Calculated effective electron mass and lattice parameter a of crystals of space group P4/mmm

Calculations with WC in SIESTA gave the effective electron mass and lattice parameter a of 8 crystals of space group P4/mmm, which the table reports.

```
crystal    electron mass (mₑ)  a (Å)
CsPbBr2Cl                 0.2   5.91
Ba2TiPbO6                 0.3   5.84
NaSn2BiO6                 0.3   4.06
CsKICl                    0.4   5.13
NaZr2BiO6                 0.4   4.09
NaHf2BiO6                 0.4   4.06
SrCdF4                    0.5   3.95
NaTi2BiO6                 0.7   3.86
```

The effective electron mass ranges from 0.2 mₑ for CsPbBr2Cl to 0.7 mₑ for NaTi2BiO6. Crystals with a larger lattice parameter a tend to have a smaller effective electron mass. The tendency does not hold for CsKICl compared with NaSn2BiO6. Although the lattice parameter a of CsKICl is larger, at 5.13 Å against 4.06 Å, its effective electron mass of 0.4 mₑ is larger than the 0.3 mₑ of NaSn2BiO6.